## Crystals of space group Imm2 that contain sulfur: maximum zone-centre phonon frequency without LO shift and band gap

Using PBEsol as implemented in GPAW 26.7.0, the maximum zone-centre phonon frequency without LO shift and band gap were calculated for 6 crystals of space group Imm2 that contain sulfur. The results are shown below.

| crystal | max. phonon at Γ, no LO shift (cm⁻¹) | band gap (eV) |
|---|---|---|
| CsTlP2S6 | 636.39 | 1.61 |
| Zn2BeS3 | 546.14 | 2.86 |
| Ti2SO | 483.76 | 0.00 |
| MnCd2S3 | 306.84 | 0.37 |
| CdHg2Te2S | 236.05 | 0.00 |
| ZnHg2Te2S | 232.46 | 0.00 |

The highest maximum zone-centre phonon frequency without LO shift in the table is that of CsTlP2S6, at 636.39 cm⁻¹. At the other end stands ZnHg2Te2S, with 232.46 cm⁻¹. As a rule, the band gap and the maximum zone-centre phonon frequency without LO shift rise together here, although the rule need not hold for every pair. Check Zn2BeS3 and CsTlP2S6 for yourself. Zn2BeS3 has the larger band gap (2.86 eV, against 1.61 eV for CsTlP2S6), yet its maximum zone-centre phonon frequency without LO shift (546.14 cm⁻¹) is lower than that of CsTlP2S6 (636.39 cm⁻¹).